# Crystals of two elements and their degree of spin polarisation near the Fermi level and net spin moment per atom

The table below lists the degree of spin polarisation near the Fermi level and net spin moment per atom of 10 crystals of two elements. All values were calculated with TPSS in VASP. The crystal structures had been relaxed beforehand with PBE.

| crystal | structure | degree of spin polarisation (%) | net moment per atom (μB) |
|---|---|---|---|
| Fe3Co5 | Pmm2 | 58 | 2.00 |
| FeNi | CsCl type | 79 | 1.76 |
| Fe3Ni5 | Pmm2 | 65 | 1.39 |
| Ni5Pt | P2/m | 74 | 0.61 |
| Ni2Pd | P6_3/mmc | 79 | 0.60 |
| CoRu | Cmmm | 13 | 0.46 |
| CoAg3 | R-3m | 53 | 0.46 |
| VC | WC type | 12 | 0.34 |
| LaNi5 | P6/mmm | 42 | 0.24 |
| V2S5 | Cmmm | 10 | 0.13 |

- Of the crystals in the table, Fe3Co5 had the largest net spin moment per atom, at 2.00 μB, and V2S5 the smallest, at 0.13 μB.
- On the whole, the net spin moment per atom increased with the degree of spin polarisation near the Fermi level, so that crystals with a higher degree of spin polarisation near the Fermi level mostly had a larger net spin moment per atom.
- This did not hold for Ni2Pd and Fe3Co5. The degree of spin polarisation near the Fermi level of Ni2Pd, 79 %, exceeded that of Fe3Co5, 58 %, but the net spin moment per atom of Ni2Pd was smaller, at 0.60 μB against 2.00 μB.